The table below lists the degree of spin polarisation near the Fermi level, density of states near the Fermi level and net spin moment per atom of 7 crystals of three elements, calculated with WC in FLEUR. Geometries were taken from a previous relaxation with PBE.

```
crystal,degree of spin polarisation (%),DOS within 0.2 eV of the Fermi level (states/eV per atom),net moment per atom (μB)
SmGa3Pt (I-4m2),82,2.603,1.17
VCo2Sn (Heusler),79,0.972,0.73
Fe2CoPt (P2/m),63,1.026,1.85
SrRuO3 (I4/mcm),29,0.483,0.36
MnCuSb (half-Heusler),28,0.485,1.45
TiCrN2 (P4/mmm),9,0.363,0.62
Zr2CrN3 (I4/mmm),3,0.337,0.44
```

A higher density of states near the Fermi level mostly goes together with a higher degree of spin polarisation near the Fermi level in this table. A counterexample is given by Fe2CoPt and VCo2Sn. Although Fe2CoPt has the higher density of states near the Fermi level (1.026 states/eV per atom against 0.972 states/eV per atom), a lower degree of spin polarisation near the Fermi level is obtained for it (63 % against 79 %).